## Mean nearest-neighbour distance and surface energy of films with (100) faces

The table below lists the mean nearest-neighbour distance and surface energy of 9 films with (100) faces, all calculated with MACE-MPA-0 in MACE.

| crystal | crystal structure | film | mean nearest-neighbour distance (Å) | surface energy (J/m²) |
|---|---|---|---|---|
| SrNiCuAs2(100) | I-4m2 | 8.3 Å | 2.5111 | 0.78 |
| Co4NiPt2(100) | C2/m | 8.5 Å | 2.4614 | 2.12 |
| AgSi4(100) | Fmmm | 9.8 Å | 2.4560 | 0.32 |
| Hf6CN5(100) | C2/m | 20.3 Å | 2.2336 | 1.27 |
| Sc4InN5(100) | C2/m | 9.2 Å | 2.1051 | 2.75 |
| HfSnO4(100) | C2/m | 5.3 Å | 2.0682 | 1.23 |
| Mg3Zn2O5(100) | C2/m | 8.7 Å | 2.0121 | 2.25 |
| YAl3N4(100) | C2/m | 14.8 Å | 1.9883 | 1.73 |
| TiNbO4(100) | Imm2 | 5.9 Å | 1.8590 | 0.28 |

The highest surface energy belongs to Sc4InN5(100) (2.75 J/m²), the lowest surface energy to TiNbO4(100) (0.28 J/m²). For this set of crystals there is no obvious connection between the surface energy and the mean nearest-neighbour distance. For the 3 crystals that contain nitrogen, the surface energy averages 1.92 J/m², compared with 1.16 J/m² for all the others.